**Crystals with the rock-salt structure: mean nearest-neighbour distance and Fermi velocity**

The following data cover 10 crystals with the rock-salt structure. Their mean nearest-neighbour distance and Fermi velocity were calculated with r2SCAN+rVV10, using VASP 6.6.1.

\begin{tabular}{lrr}
\hline
crystal & mean nearest-neighbour distance (Å) & mean Fermi velocity (×10⁵ m/s) \\
\hline
HgS & 2.75 & 5.34 \\
NbAs & 2.63 & 5.72 \\
ScSe & 2.73 & 6.72 \\
TiN & 2.12 & 7.38 \\
ScS & 2.60 & 7.59 \\
GaS & 2.60 & 8.92 \\
InTe & 3.10 & 9.61 \\
PdTe & 2.77 & 10.06 \\
ZrN & 2.29 & 10.52 \\
HfN & 2.25 & 11.25 \\
\hline
\end{tabular}

No clear pattern links the Fermi velocity to the mean nearest-neighbour distance in these data. The mean nearest-neighbour distance ranges from 2.12 Å for TiN to 3.10 Å for InTe.